# Mean nearest-neighbour distance and surface energy of films that contain cadmium

Table 1 lists the mean nearest-neighbour distance and surface energy of 9 films that contain cadmium. I calculated all values with MACE-MPA-0 in MACE 0.3.16.

| crystal | crystal structure | film | mean nearest-neighbour distance (Å) | surface energy (J/m²) |
|---|---|---|---|---|
| CdSn2Te2Se(010) | P2_1/m | 4.4 Å | 2.829 | 0.083 |
| CdHg4S5(100) | I-4m2 | 8.5 Å | 2.527 | 0.178 |
| ZnCd2TeSe2(11-20) | P3m1 | 8.8 Å | 2.582 | 0.239 |
| MgZnCd2S4(11-20) | P3m1 | 4.0 Å | 2.386 | 0.282 |
| MgCdSe2(11-20) | P3m1 | 4.3 Å | 2.536 | 0.287 |
| ZnCdSeS(11-20) | P3m1 | 6.2 Å | 2.400 | 0.311 |
| MgCdSeS(11-20) | P3m1 | 6.2 Å | 2.489 | 0.366 |
| ZnCdO2(11-20) | P3m1 | 6.9 Å | 2.001 | 0.607 |
| Zn2CdO3(11-20) | P3m1 | 5.1 Å | 1.962 | 0.764 |

- On the whole, the surface energy falls as the mean nearest-neighbour distance rises: where the mean nearest-neighbour distance is larger, the surface energy is mostly lower.
- I find a departure from this tendency in MgCdSeS(11-20) and MgZnCd2S4(11-20). The mean nearest-neighbour distance is 2.489 Å for MgCdSeS(11-20) and 2.386 Å for MgZnCd2S4(11-20), so it is larger for MgCdSeS(11-20), yet the surface energy of MgCdSeS(11-20), 0.366 J/m², is higher than the 0.282 J/m² of MgZnCd2S4(11-20).
- I find a mean surface energy of 0.441 J/m² for the 5 crystals that contain zinc, and of 0.228 J/m² for the rest.
- At 0.764 J/m², the surface energy of Zn2CdO3(11-20) is the highest in the table. The lowest surface energy, 0.083 J/m², belongs to CdSn2Te2Se(010).